Here we look at 18 point defects in crystals that contain oxygen. For each one the table gives change in volume per atom, distance to the site's neighbours and maximum gap near the Fermi level, calculated with PBE using VASP.

```
crystal    crystal structure                      defect  change in volume (%)  mean distance to neighbours (Å)  max. gap near the Fermi level (eV)
BaTiO3                   R3m  Ta-doped, cell of 35 atoms                 -1.41                            2.014                               2.031
Y3TaO7                  Cmcm                    8.33% Zr                 -1.35                            2.341                               2.811
Ba2ZrTiO6              Fm-3m  Pb-doped, cell of 40 atoms                 -0.50                            2.909                               2.300
NbVO5                     Cm  Ta-doped, cell of 28 atoms                 -0.47                            1.923                               1.698
MgGa2O4               spinel  Li-doped, cell of 28 atoms                 -0.31                            2.002                               3.293
MgZn2O3                 P3m1                    8.33% Cu                 -0.10                            2.016                               0.433
ScAlO3                   R3c                      25% Co                  0.01                            1.958                               1.922
ZrP2O7                  Pa-3   N-doped, cell of 40 atoms                  0.21                            1.599                               3.803
AlGaO3                   R32  Zn-doped, cell of 40 atoms                  0.51                            2.092                               3.517
WO3                     Cmcm  Ta-doped, cell of 32 atoms                  0.53                            1.992                               1.442
ZnO              zinc blende  Ga-doped, cell of 32 atoms                  0.64                            1.907                               0.540
HfSn3O8                 P2/m                     6.25% N                  0.94                            2.134                               0.939
Zr2HfTiO8              P-42m                     6.25% N                  1.10                            2.141                               1.888
MgZn4O5                  R3m                      25% Al                  2.97                            1.868                               0.319
Ga2O3                   R-3c  Pb-doped, cell of 40 atoms                  3.75                            2.287                               1.386
AlInCu2O4               C2/m  Hg-doped, cell of 32 atoms                  5.07                            2.413                               0.721
LaYTa2O8                  P2  Cl-doped, cell of 24 atoms                  5.14                            2.419                               3.679
Sc2O3                   R-3c                      25% Pb                  8.47                            2.429                               2.792
```

We find no clear trend connecting distance to the site's neighbours and maximum gap near the Fermi level for these crystals. A useful pair is Ta-doped BaTiO3 and MgZn2O3 with 8.33% Cu. Their distance to the site's neighbours is almost equal (2.014 Å and 2.016 Å), but the maximum gap near the Fermi level is 2.031 eV for Ta-doped BaTiO3 and 0.433 eV for MgZn2O3 with 8.33% Cu.